Using VASP at the r2SCAN level, I obtained the density and volume per atom of 19 crystals of four elements, as listed below. The mean atomic mass is not a result of my calculations. It follows directly from the formula.

| crystal | structure | density (g/cm³) | mean atomic mass (u) | volume per atom (Å³) |
|---|---|---|---|---|
| TiNb3Al2Cu6 | P-3m1 | 7.4 | 63.49 | 14.17 |
| GaCd4CuO6 | P2/m | 7.7 | 56.58 | 12.21 |
| ZrV2MoSi4 | Pmm2 | 5.6 | 50.17 | 14.76 |
| HgPb2Te2Se | I4mm | 8.3 | 158.19 | 31.48 |
| Cu2HgGeS4 | Ama2 | 5.4 | 66.07 | 20.30 |
| Sr2TaInO6 | P2_1/c | 7.0 | 56.70 | 13.50 |
| Cu2ZnSnSe4 | Amm2 | 5.6 | 78.38 | 23.17 |
| Zr2HfWSi4 | Pm | 8.3 | 82.14 | 16.42 |
| CuAg2AsS4 | I-42m | 4.8 | 60.31 | 20.92 |
| AlGaIn2N4 | Ama2 | 6.0 | 47.80 | 13.12 |
| BSbAsP | R3m | 5.2 | 59.62 | 18.94 |
| TiNbV2Si8 | Pmm2 | 4.7 | 38.94 | 13.73 |
| Sr2HfPbO6 | I4/m | 7.7 | 65.69 | 14.15 |
| NbVSn2O8 | Immm | 6.0 | 42.44 | 11.67 |
| Sr3Sc2ZrO9 | P-3m1 | 4.6 | 39.20 | 14.07 |
| TaNb5C2N4 | C2/m | 9.2 | 60.46 | 10.93 |
| SrSn2PbO6 | I-42m | 7.8 | 62.82 | 13.42 |
| Al2InBSb4 | P3m1 | 4.9 | 83.33 | 28.08 |
| SrCaSn2Se6 | Imm2 | 5.0 | 83.89 | 27.99 |

Crystals with a higher mean atomic mass mostly have a larger volume per atom as well. One counterexample is TaNb5C2N4 compared with Sr3Sc2ZrO9. Its mean atomic mass is higher (60.46 u versus 39.20 u), while its volume per atom is smaller (10.93 Å³ versus 14.07 Å³).

A further exception is SrSn2PbO6 against ZrV2MoSi4: SrSn2PbO6 has the higher mean atomic mass (62.82 u versus 50.17 u), but its volume per atom is smaller, at 13.42 Å³ compared with 14.76 Å³. Although Zr2HfWSi4 and Al2InBSb4 have nearly equal mean atomic masses, 82.14 u and 83.33 u, their volumes per atom of 16.42 Å³ and 28.08 Å³ are clearly different. Among these crystals, the volume per atom of HgPb2Te2Se is largest, at 31.48 Å³, while that of TaNb5C2N4 is smallest, at 10.93 Å³. The 3 crystals that contain selenium have a mean volume per atom of 27.55 Å³. For the others the mean is 15.65 Å³.